## Computed band gap and effective electron mass for crystals that contain oxygen

The values in the table are the band gap and effective electron mass of 15 crystals that contain oxygen, each calculated with PBE in VASP 6.6.1.

```
crystal                band gap (eV)  electron mass (mₑ)
Li7InO4 (C2/m)                 0.760                0.65
Ag2PbO2 (C2/c)                 1.347                0.58
ScInCu2O4 (P-3m1)              0.629                0.48
ZrGeSn2O8 (I-4)                1.873                0.27
BaZr2SnO6 (Pmm2)               2.897                0.79
Co2O3 (R-3c)                   0.460                3.25
BaCaLuAsO6 (P4_2/mmc)          3.094                0.38
LaTi2AuO6 (P4/mmm)             0.985                0.42
GePbO2 (Cmc2_1)                1.613                0.40
NbVTl6O8 (Amm2)                1.945                0.72
KLi2AuO2 (Ama2)                1.566                1.30
La2LuYO6 (P2_1/c)              4.454                2.32
LuYO3 (R-3c)                   3.626                0.46
HfSiO4 (I4_1md)                3.239                0.49
Ta2NbBiO10 (Amm2)              1.118                1.08
```

Knowing the effective electron mass of a crystal here said little about its band gap. At one end of the range was Co2O3, with an effective electron mass of 3.25 mₑ. At the other was ZrGeSn2O8, with 0.27 mₑ.